Using VASP with PBE, the densities were calculated for 9 crystals that contain zinc. The table below shows what came out. The column with the mean atomic mass is different from the others, because it depends only on the formula and not on any calculation.

| crystal | structure | mean atomic mass (u) | density (g/cm³) |
|---|---|---|---|
| Zn3F | P-6m2 | 53.8 | 6.3 |
| ZnCd2Se2S | R3m | 80.0 | 5.0 |
| Zn2SeS | P4/mmm | 60.4 | 5.2 |
| Zn2W | cubic Laves | 104.9 | 12.4 |
| Mg5ZnS6 | Cm | 31.6 | 2.3 |
| KZnBe3 | cubic perovskite | 26.3 | 2.5 |
| Mg2Zn3S5 | I-4m2 | 40.5 | 3.2 |
| Zn4Te3O | I-43m | 82.5 | 6.2 |
| Zn2O3 | Fd-3m | 35.8 | 5.0 |

The density and the mean atomic mass tend to go together here. In most cases, a crystal whose density is higher also has a mean atomic mass that is higher, although there can be exceptions. One exception is given by Zn3F and ZnCd2Se2S, with values of density of 6.3 g/cm³ and 5.0 g/cm³ and values of mean atomic mass of 53.8 u and 80.0 u. Here the crystal with the higher density, Zn3F, has the lower mean atomic mass. The atoms of ZnCd2Se2S each take up 26.5 Å³, compared with 14.1 Å³ for Zn3F. This is why ZnCd2Se2S is the less dense crystal even though its atoms are heavier. Density equals the mean atomic mass divided by the volume per atom, and here the larger volume wins. Among these crystals, the density is highest for Zn2W, where it reaches 12.4 g/cm³. It is lowest for Mg5ZnS6, at 2.3 g/cm³.